### Table of density of states near the Fermi level and work function for films with (0001) faces

The density of states near the Fermi level and work function of 11 films with (0001) faces follow. They were calculated with GPAW, using PBE. A relaxation with PBEsol preceded these calculations.

\begin{tabular}{lrrrr}
\hline
crystal & crystal structure & film & DOS within 0.2 eV of the Fermi level (states/eV per atom) & work function (eV) \\
\hline
CoPd(0001) & – & 8 Å, Pd at the surface & 1.001 & 5.01 \\
TiTa(0001) & – & 9 Å, Ta at the surface & 1.744 & 4.95 \\
Rh3Si2(0001) & P-3m1 & 15.1 Å & 0.450 & 4.63 \\
Cu(0001) & hcp & 4.1 Å & 0.302 & 4.41 \\
Mn3Sn(0001) & P6\_3/mmc & 4.2 Å & 1.328 & 4.39 \\
TaSiGe(0001) & P3\_212 & 6.6 Å & 0.749 & 4.23 \\
InAuSn(0001) & R-3m & 15.3 Å & 0.408 & 4.04 \\
YHf(0001) & – & 11 Å, Hf at the surface & 2.147 & 3.92 \\
ScZn3(0001) & P6\_3/mmc & 8.6 Å & 0.416 & 3.91 \\
Pb(0001) & hcp & 14.6 Å & 0.654 & 3.63 \\
Zr2Ti11(0001) & – & 12 Å, Zr at the surface & 0.879 & 2.86 \\
\hline
\end{tabular}

The density of states near the Fermi level does not predict the work function here. No clear tendency is visible. YHf(0001) has the highest density of states near the Fermi level in the table, 2.147 states/eV per atom. Cu(0001) has the lowest density of states near the Fermi level, 0.302 states/eV per atom.